### Overview of volume per atom and density for crystals of space group R3m that contain bromine

I've put the volume per atom and density of 14 crystals of space group R3m that contain bromine into the table below. The figures come from PET-MAD-S 1.6 calculations run in UPET 0.3.1. I worked out the mean atomic mass from each formula, so it isn't a product of the calculations.

| crystal | volume per atom (Å³) | mean atomic mass (u) | density (g/cm³) |
|---|---|---|---|
| LiTlIBr | 31.14 | 104.53 | 5.57 |
| CuAgBr2 | 25.91 | 82.81 | 5.31 |
| Cs2SnBr3Cl3 | 34.44 | 81.18 | 3.91 |
| Y2CdP2Br2 | 29.37 | 73.14 | 4.14 |
| KLiIBr | 31.04 | 63.21 | 3.38 |
| Rb2Li2AsBr | 37.98 | 56.61 | 2.47 |
| NaAsBrN | 17.36 | 47.96 | 4.59 |
| LiCuBrCl | 21.71 | 46.46 | 3.55 |
| K2Li2AsBr | 33.73 | 41.15 | 2.03 |
| LiCuHBr | 16.66 | 37.85 | 3.77 |
| NaLiBrCl | 21.30 | 36.32 | 2.83 |
| Ca2BrF3 | 17.77 | 36.18 | 3.38 |
| NaAlBrN | 23.43 | 35.97 | 2.55 |
| Na2Li2AsBr | 25.45 | 35.78 | 2.33 |

The density ranges from 2.03 g/cm³ for K2Li2AsBr up to 5.57 g/cm³ for LiTlIBr. If you compare two crystals, the one with the higher density usually has the higher mean atomic mass as well. The trend breaks down for LiCuHBr and Rb2Li2AsBr. Although LiCuHBr has the higher density of the two (3.77 g/cm³ and 2.47 g/cm³), its mean atomic mass is lower than that of Rb2Li2AsBr (37.85 u and 56.61 u). Although the atoms of Rb2Li2AsBr are heavier than those of LiCuHBr, it is still less dense, because its volume per atom is larger: 37.98 Å³ compared with 16.66 Å³. Split the table into the 4 crystals that contain arsenic and the rest, and the mean density is 2.85 g/cm³ in the first group and 3.84 g/cm³ in the second. Along Na2Li2AsBr 2.33 g/cm³, K2Li2AsBr 2.03 g/cm³, Rb2Li2AsBr 2.47 g/cm³, where one element moves down its group, the density does not change in a single direction. Whether all of these crystals can be made is not something calculations like these can settle. Some of them exist only on paper.